# Crystals of space group R-3c: lattice parameters a

Below are lattice parameters a for 9 crystals of space group R-3c. The values come from AM05 calculations run in VASP. Unlike the other columns, the mean atomic mass needs no calculation. The formula fixes it.

| crystal | a (Å) | mean atomic mass (u) |
|---|---|---|
| Al2O3 | 4.7748 | 20.4 |
| AlF3 | 5.0292 | 21.0 |
| LiNbO3 | 5.2262 | 29.6 |
| YAlO3 | 5.2576 | 32.8 |
| AlCl3 | 5.9754 | 33.3 |
| LiTaO3 | 5.2009 | 47.2 |
| LaGaO3 | 5.5277 | 51.3 |
| LiBiO3 | 5.4330 | 52.8 |
| Zr3C | 5.6706 | 71.4 |

As a rule, where the mean atomic mass is higher, the lattice parameter a is larger too. The tendency does not always hold. For LiBiO3, the mean atomic mass is higher than for AlCl3 (52.8 u against 33.3 u), and still its lattice parameter a is smaller (5.4330 Å against 5.9754 Å).